For 12 films that contain nitrogen, we calculated the surface energy and electron affinity with r2SCAN+D3(BJ) as implemented in the unnamed code.

```
crystal           crystal structure    film  surface energy (J/m²)  electron affinity (eV)
NaScZn4N4(100)                 P2/m  11.5 Å                  1.072                   2.544
Al2GaInN4(100)                  I-4  11.3 Å                  3.104                   4.424
CdCN2(11-20)                   R-3m   5.3 Å                  0.722                   2.573
ScInN2(10-10)                  R-3m   3.8 Å                  2.129                   3.806
Mg3N2(11-20)                   R-3c  10.8 Å                  1.981                   2.064
H4NF(10-10)                  P6_3mc   7.5 Å                  0.227                   0.659
ScAl2InN4(11-20)               P3m1   5.0 Å                  1.956                   3.359
Sr2N(11-20)                    R-3m   7.6 Å                  0.706                   1.953
Ca2PN3(001)                    Cmce  16.8 Å                  1.532                   1.257
Si3N4(0001)                  P6_3/m   5.8 Å                  3.140                   3.550
YGaIn2N4(010)                    Cm   7.1 Å                  1.442                   3.399
MgMoN2(11-20)              P6_3/mmc   4.3 Å                  3.585                   3.822
```

The electron affinity mostly increases with the surface energy, so a higher surface energy usually means a larger electron affinity. A departure from this pattern appears for Mg3N2(11-20) and YGaIn2N4(010). The surface energy is higher for Mg3N2(11-20) (1.981 J/m²) than for YGaIn2N4(010) (1.442 J/m²), yet the electron affinity is smaller for Mg3N2(11-20) (2.064 eV) than for YGaIn2N4(010) (3.399 eV).

The same kind of deviation occurs for Ca2PN3(001) and CdCN2(11-20). Ca2PN3(001) shows the higher surface energy of the two, 1.532 J/m² compared with 0.722 J/m². Its electron affinity is still smaller than that of CdCN2(11-20), 1.257 eV compared with 2.573 eV. The highest surface energy in the table belongs to MgMoN2(11-20), at 3.585 J/m², and the lowest surface energy to H4NF(10-10), at 0.227 J/m².